For 11 crystals of space group P3m1 that contain selenium, mean nearest-neighbour distance and Debye temperature were computed with the unnamed plane-wave code at the PBE level and are collected below.

| crystal | mean nearest-neighbour distance (Å) | elastic Debye temperature (K) |
|---|---|---|
| Sn2PbTe2Se | 3.11 | 135.0 |
| Hg6TeSe5 | 2.72 | 138.8 |
| CdHg2Te2Se | 2.79 | 142.6 |
| CdHgTeSe | 2.75 | 147.4 |
| CdHg2Se3 | 2.70 | 153.5 |
| ZnCd3Te2Se2 | 2.68 | 168.8 |
| Cd6TeSe5 | 2.70 | 171.4 |
| Zn3Cd3Se5S | 2.51 | 219.2 |
| Zn3Te2Se | 2.58 | 230.7 |
| Zn2Cd2SeS3 | 2.45 | 250.7 |
| Zn6TeSe5 | 2.50 | 254.5 |

Mean nearest-neighbour distances range from 2.45 Å for Zn2Cd2SeS3 to 3.11 Å for Sn2PbTe2Se. A higher Debye temperature mostly goes with a smaller mean nearest-neighbour distance, though not in every case. An exception is CdHg2Te2Se, whose Debye temperature of 142.6 K exceeds that of Hg6TeSe5 (138.8 K), yet whose mean nearest-neighbour distance (2.79 Å) is larger than that of Hg6TeSe5 (2.72 Å).